Survey of crystals that contain cadmium: bulk modulus and Debye temperature

This table gives calculated bulk modulus and Debye temperature for 10 crystals that contain cadmium. The method is PET-OMat-S+D3(BJ), and the program is UPET 0.3.1.

```
crystal               bulk modulus (GPa)  elastic Debye temperature (K)
Al3GaCd2Se8 (C2)                      38                          236.2
CdMoSiO6 (P312)                      136                          485.8
Cd6Te2SeS3 (P31m)                     49                          164.0
Cd4HgTeSe4 (Cm)                       47                          159.1
Cd2TeS (P-4m2)                        48                          170.2
Mg2Cd2HgTe5 (C2)                      38                          145.1
Zn4Be2Cd3Hg3S12 (Cm)                  66                          251.2
Cd8Te7Se (Pmm2)                       41                          149.2
MgZn2Cd3Hg2Te8 (C2)                   41                          160.7
Cd4TeS3 (P-4m2)                       53                          182.7
```

Of all entries, CdMoSiO6 shows the highest Debye temperature and Mg2Cd2HgTe5 the lowest Debye temperature. The bulk modulus and the Debye temperature tend to rise together: a higher bulk modulus usually comes with a higher Debye temperature.

The tendency does not hold for Cd4HgTeSe4 and Al3GaCd2Se8. The bulk modulus of Cd4HgTeSe4 is higher (47 GPa against 38 GPa), but its Debye temperature is lower (159.1 K against 236.2 K). The 7 crystals that contain tellurium have a mean Debye temperature of 161.6 K, the others one of 324.4 K.